Crystals of space group Pmmn compared by Young's modulus, Debye temperature, longitudinal speed of sound and maximum zone-centre phonon frequency without LO shift

The table lists the Young's modulus, Debye temperature, longitudinal speed of sound and maximum zone-centre phonon frequency without LO shift of 6 crystals of space group Pmmn, which we calculate with r2SCAN in the unnamed code.

| crystal | Young's modulus (GPa) | elastic Debye temperature (K) | longitudinal speed of sound (km/s) | max. phonon at Γ, no LO shift (cm⁻¹) |
|---|---|---|---|---|
| V2O5 | 88.96 | 455.7 | 5.757 | 1054.69 |
| Nb2O5 | 150.03 | 488.8 | 7.218 | 976.98 |
| Ta2O5 | 174.63 | 405.8 | 6.296 | 1005.18 |
| CuIr | 241.00 | 335.3 | 4.696 | 224.00 |
| HfTiN2 | 392.86 | 595.4 | 6.959 | 683.40 |
| HfVN2 | 400.42 | 591.1 | 6.878 | 682.15 |

In most cases, the crystal with the higher maximum zone-centre phonon frequency without LO shift has the lower Young's modulus. Ta2O5 departs from this trend: its maximum zone-centre phonon frequency without LO shift is higher than that of Nb2O5 (1005.18 cm⁻¹ against 976.98 cm⁻¹), yet its Young's modulus is higher (174.63 GPa against 150.03 GPa).

Moving one element down its group gives the series V2O5 1054.69 cm⁻¹, Nb2O5 976.98 cm⁻¹, Ta2O5 1005.18 cm⁻¹, but the maximum zone-centre phonon frequency without LO shift does not change in one direction. V2O5 has the highest maximum zone-centre phonon frequency without LO shift in the table (1054.69 cm⁻¹), and CuIr has the lowest maximum zone-centre phonon frequency without LO shift (224.00 cm⁻¹).